We calculated the band gaps of 13 crystals that contain magnesium with PBE0@PBE, using GPAW, and list them in the following table. Lattice parameters and atomic positions were fixed at the values from a PBEsol relaxation. Unlike the calculated columns, the mean atomic mass comes from the formula.

\begin{tabular}{lrrr}
\hline
crystal & structure & band gap (eV) & mean atomic mass (u) \\
\hline
MgZn6HgS8 & P3m1 & 2.86 & 54.60 \\
Mg2ZnCdO4 & P3m1 & 3.15 & 36.30 \\
MgZn6CdO8 & Cm & 3.27 & 41.06 \\
MgZnO2 & P4/mmm & 4.22 & 30.42 \\
MgZn3S4 & Pm & 4.33 & 43.59 \\
Sr3MgO4 & Pm-3m & 4.38 & 43.90 \\
Sr2MgH6 & P-3m1 & 4.40 & 22.84 \\
SrMg3O4 & Pm-3m & 4.49 & 28.07 \\
MgZnO2 & I4\_1/amd & 4.50 & 30.42 \\
Mg2ZnO3 & C2/m & 5.35 & 27.00 \\
SrMgO2 & Pnma & 5.51 & 35.98 \\
MgCN2 & R-3m & 5.81 & 16.08 \\
MgF2 & fluorite & 9.32 & 20.77 \\
\hline
\end{tabular}

Values of band gap range from 2.86 eV for MgZn6HgS8 to 9.32 eV for MgF2. A larger band gap mostly goes with a lower mean atomic mass, though not in every case. SrMgO2 runs against this trend: its band gap is larger than that of Sr2MgH6 (5.51 eV against 4.40 eV), yet its mean atomic mass is higher (35.98 u against 22.84 u). A further departure occurs for Sr3MgO4 and Mg2ZnCdO4: although Sr3MgO4 has a larger band gap (4.38 eV versus 3.15 eV), its mean atomic mass (43.90 u) is higher than that of Mg2ZnCdO4 (36.30 u). The mean band gap is 3.95 eV among the 7 crystals that contain zinc and 5.65 eV among the rest.